Crystals of space group Pmn2_1: density and mean nearest-neighbour distance

For 8 crystals of space group Pmn2_1, we calculated the density and mean nearest-neighbour distance with PBEsol, running VASP 6.6.1. Here is what came out. We did not calculate the mean atomic mass. It is simply worked out from the formula.

```
crystal     density (g/cm³)  mean nearest-neighbour distance (Å)  mean atomic mass (u)
CsRbPb2Br6              5.2                               3.0763                   111
Zr2AlP                  5.7                               2.5799                    60
Mg2Cu2SnSb              5.9                               2.6509                    69
Hg2TeS                  7.8                               2.6048                   140
ZnBi2O6                 8.0                               2.0849                    64
CoAgGe2                 8.2                               2.4159                    78
Ti2Pt2SiGe             10.9                               2.4860                    98
NiIrGe                 13.7                               2.4297                   108
```

None of the other crystals reaches the mean nearest-neighbour distance of CsRbPb2Br6, which is 3.0763 Å, and none goes below that of ZnBi2O6, which is 2.0849 Å. As a rough rule here, the larger the mean nearest-neighbour distance, the lower the density. A case that breaks the pattern is Ti2Pt2SiGe next to ZnBi2O6. Its mean nearest-neighbour distance is larger, 2.4860 Å compared with 2.0849 Å, and still its density is higher, 10.9 g/cm³ compared with 8.0 g/cm³. The mean nearest-neighbour distance barely separates CoAgGe2 from NiIrGe, at 2.4159 Å and 2.4297 Å, while the density does, at 8.2 g/cm³ and 13.7 g/cm³.

Calculations of this kind don't show whether all of these crystals can be made, and some of them exist only on paper.